Data for crystals of space group P6_3mc: bulk modulus, elastic constant C13 and minimum direct gap

The table below lists the bulk modulus, elastic constant C13 and minimum direct gap of 15 crystals of space group P6_3mc, as calculated with PBEsol in the unnamed code.

```
crystal   bulk modulus (GPa)  C13 (GPa)  minimum direct gap (eV)
Zn2CdS3                70.49         47                     1.47
Mg2Pd3O8              135.52         92                     0.81
Y2AlN3                129.99        113                     2.28
HfSiC2                171.86        125                     1.00
ScAuC                 132.88         96                     0.49
AlGa2N3               193.17         96                     2.46
YScCO                 142.28        100                     1.24
YInCO                 135.59         84                     1.14
CaGaAsO                67.46         35                     1.62
Zn3PbTe4               40.18         36                     1.03
Zn2CdTe3               46.05         28                     0.85
Ga2InP3                76.42         37                     0.87
AlIn2N3               152.28         97                     0.45
Zn2CdSe3               58.78         38                     0.77
SrNiO3                 83.45         26                     1.35
```

The values of the minimum direct gap and of the bulk modulus show no evident relation to each other in this table. The smallest minimum direct gap is obtained for AlIn2N3, with 0.45 eV, and the largest for AlGa2N3, with 2.46 eV.